### Maximum zone-centre phonon frequency without LO shift and lattice parameter a calculated for crystals of space group P3m1 that contain phosphorus

For 13 crystals of space group P3m1 that contain phosphorus we calculated the maximum zone-centre phonon frequency without LO shift and lattice parameter a with r2SCAN, using the unnamed code. The results are collected in the table below.

```
crystal     max. phonon at Γ, no LO shift (cm⁻¹)   a (Å)
In4SbAs2P                                 309.54  4.3508
AlGaBiP                                   361.37  4.1455
Ga2PN                                     577.74  3.5139
Ga6AsP5                                   388.37  3.8669
Ga6SbP5                                   377.82  3.9207
AlGa3P4                                   451.38  3.8489
TaNbMoP3                                  410.29  3.2959
AlIn2P3                                   433.74  4.0727
AlGa2P3                                   471.85  3.8502
Al4PN3                                    779.58  3.2715
Ga6Sb2AsP3                                365.68  4.0429
Al2SbP                                    415.51  4.1018
Ga2InSb2P                                 336.86  4.2775
```

Values of the maximum zone-centre phonon frequency without LO shift range from 309.54 cm⁻¹ for In4SbAs2P to 779.58 cm⁻¹ for Al4PN3. In general, the lattice parameter a tends to be smaller where the maximum zone-centre phonon frequency without LO shift is higher.

AlIn2P3 and Ga6AsP5 depart from this pattern: with 433.74 cm⁻¹ against 388.37 cm⁻¹, AlIn2P3 has the higher maximum zone-centre phonon frequency without LO shift, yet its lattice parameter a of 4.0727 Å is larger than the 3.8669 Å found for Ga6AsP5. TaNbMoP3 and Al2SbP are almost indistinguishable in maximum zone-centre phonon frequency without LO shift (410.29 cm⁻¹ against 415.51 cm⁻¹), yet their lattice parameter a differs substantially, being 3.2959 Å for TaNbMoP3 and 4.1018 Å for Al2SbP. Crystals that contain antimony, of which there are 5, show a mean maximum zone-centre phonon frequency without LO shift of 361.08 cm⁻¹, against 484.29 cm⁻¹ for the rest of the table.

Whether all of these crystals can be prepared is not something the present calculations can decide, and several exist only on paper.